**Table of density, degree of spin polarisation near the Fermi level and net spin moment per atom for crystals of two elements**

The following table gives density, degree of spin polarisation near the Fermi level and net spin moment per atom for 7 crystals of two elements. The values were obtained with SCAN, as implemented in VASP.

| crystal | density (g/cm³) | degree of spin polarisation (%) | net moment per atom (μB) |
|---|---|---|---|
| FePt3 (Cu3Au type) | 18.8 | 17 | 1.16 |
| CoPt (CsCl type) | 15.6 | 75 | 1.21 |
| CoW (WC type) | 15.5 | 17 | 0.46 |
| Co3Ir (P-6m2) | 13.2 | 34 | 1.44 |
| Co2Pd (CdI2 type) | 10.2 | 65 | 1.35 |
| FeRh (CsCl type) | 10.0 | 81 | 2.19 |
| FeCo3 (Cu3Au type) | 8.8 | 57 | 2.03 |

In general, the net spin moment per atom is smaller where the density is higher. FePt3 does not follow this tendency: its density is higher than that of CoW (18.8 g/cm³ compared with 15.5 g/cm³), yet its net spin moment per atom is larger (1.16 μB compared with 0.46 μB).